**Comparing crystals that contain tin by density and mean nearest-neighbour distance**

In this example, VASP and PBE were used to calculate the density and mean nearest-neighbour distance for 13 crystals that contain tin, and the results are collected in the table below. Keep in mind that the mean atomic mass needs no calculation of this kind, since the formula already fixes it.

```
crystal      structure  mean atomic mass (u)  density (g/cm³)  mean nearest-neighbour distance (Å)
In2Au3Sn          C2/m                156.54            11.30                                2.875
Ru4SiSn3            R3                 98.56             9.86                                2.533
InCu3Ag2Sn2         Pm                 94.83             8.38                                2.706
NiCuSn2           P3m1                 89.91             8.15                                2.596
ZnSnPb4Te6       P-3m1                148.21             7.47                                3.176
Zr3Mn3Sn2        P-6m2                 84.49             7.23                                2.994
SnBiSbTe4        I-4m2                137.12             6.48                                3.106
LiGaSn2O6           R3                 41.01             5.97                                2.029
Ge2SnN4             Cc                 45.71             5.91                                1.883
Hf2Sn2S5O3          Cm                 66.89             5.61                                2.211
NiSnPF          P4/mmm                 56.84             5.43                                2.244
Rb2SnF6          P-3m1                 44.85             4.08                                2.232
SrSnS3            Amm2                 60.50             3.93                                2.685
```

Looking down the column, ZnSnPb4Te6 has the largest mean nearest-neighbour distance in the table (3.176 Å), while Ge2SnN4 has the smallest (1.883 Å). One trend stands out: when the mean nearest-neighbour distance is larger, the mean atomic mass is in most cases higher too.

Looking closely, Zr3Mn3Sn2 and Ru4SiSn3 do not fit the pattern. The mean nearest-neighbour distance is 2.994 Å for Zr3Mn3Sn2 and 2.533 Å for Ru4SiSn3, while the mean atomic mass is 84.49 u for Zr3Mn3Sn2 and 98.56 u for Ru4SiSn3, so the mean atomic mass of Zr3Mn3Sn2 is lower. Likewise, comparing SnBiSbTe4 and In2Au3Sn shows that the tendency does not always hold. The mean nearest-neighbour distance is larger for SnBiSbTe4 (3.106 Å) than for In2Au3Sn (2.875 Å), but the mean atomic mass is lower for SnBiSbTe4 (137.12 u) than for In2Au3Sn (156.54 u).

Measured volumes are usually slightly smaller than those from PBE, so the calculated densities are slightly too low.